The following table gives maximum atomic spin moment and density for 11 crystals of the CsCl type. Each value is a calculated one. The method is vdW-DF-cx, and the program is SIESTA 5.4.2.

\begin{tabular}{lrr}
\hline
crystal & max. spin moment of an atom (μB) & density (g/cm³) \\
\hline
RuMo & 0.00 & 11.068 \\
AlCo & 0.00 & 6.213 \\
FeRu & 2.49 & 10.358 \\
MnCo & 2.68 & 8.416 \\
FeNi & 2.79 & 8.484 \\
CoRu & 1.28 & 10.944 \\
MnNi & 3.40 & 7.878 \\
VFe & 0.88 & 7.682 \\
MnZn & 3.30 & 7.636 \\
FeRh & 3.19 & 9.973 \\
HfV & 1.58 & 10.822 \\
\hline
\end{tabular}

There is no clear trend between the density and the maximum atomic spin moment among these crystals. In this table, the density of RuMo is the highest, at 11.068 g/cm³. That of AlCo is the lowest, at 6.213 g/cm³. VFe and MnZn have nearly the same density, 7.682 g/cm³ and 7.636 g/cm³. Their maximum atomic spin moment differs clearly: 0.88 μB against 3.30 μB. We can split the table in two. The 3 crystals that contain ruthenium average 10.790 g/cm³ in density. The others average 8.388 g/cm³.